Using GPAW 26.7.0 at the HSE06@PBE level, we computed the band gaps of 9 crystals that contain bromine. The table collects these results. Keep in mind that the geometries come from an r2SCAN relaxation carried out beforehand. The mean atomic mass is included for comparison. It is taken from the formula and does not depend on the calculations.

```
crystal,band gap (eV),mean atomic mass (u)
KAs4BrO6 (P6/mmm),4.175,43
LiBr (rock salt),6.190,43
K2SeBr3Cl3 (R-3m),2.792,56
KInBr2 (P-3m1),3.467,78
Cs2Ag4BrCl5 (Amm2),3.579,80
CsCdBr3 (P6_3/mmc),4.006,97
Cs2Pb2Br3Cl3 (Pmm2),2.396,103
PbBr2 (P4_2/mnm),3.234,122
Hg2IBr (I4mm),2.573,152
```

Compare the band gap with the mean atomic mass: where the first is larger, the second is usually lower. Compare CsCdBr3 with K2SeBr3Cl3. Although CsCdBr3 has the larger band gap of the two (4.006 eV against 2.792 eV), its mean atomic mass of 97 u is higher than the 56 u of K2SeBr3Cl3. A calculation like this cannot show that a crystal can be made, and some of the crystals listed have so far existed only on paper.